# Crystals that contain indium: minimum direct gaps

The table below lists the minimum direct gaps of 13 crystals that contain indium, calculated with WC in SIESTA. Each crystal structure was first relaxed with LDA, and the calculations were then performed on the relaxed structures. The mean atomic mass is determined by the formula and does not depend on the calculations.

| crystal | structure | minimum direct gap (eV) | mean atomic mass (u) |
|---|---|---|---|
| ScInN2 | R-3m | 2.73 | 46.95 |
| Ga2InN3 | P3m1 | 0.47 | 49.38 |
| GaInO3 | P6_3/mmc | 1.90 | 46.51 |
| AlGa2InS6 | R3 | 1.30 | 47.36 |
| Cs2In2Br3F3 | R3m | 2.84 | 79.22 |
| ScInN2 | C2/m | 1.43 | 46.95 |
| ScInN2 | Pna2_1 | 2.38 | 46.95 |
| ScInN2 | I4_1/amd | 1.88 | 46.95 |
| ScAlInN3 | C2/m | 2.55 | 38.13 |
| Ga3InO6 | R3 | 2.48 | 42.00 |
| ScInCu2O4 | P-3m1 | 1.19 | 43.86 |
| Sc2InN3 | I4/mmm | 0.43 | 41.13 |
| ScGa2InO6 | R3 | 3.17 | 39.52 |

For this set of crystals, the mean atomic mass neither rises nor falls consistently with the minimum direct gap. The minimum direct gap ranges from 0.43 eV for Sc2InN3 to 3.17 eV for ScGa2InO6. Calculations of this kind do not tell us whether all of these crystals can actually be made, and some of them exist only on paper.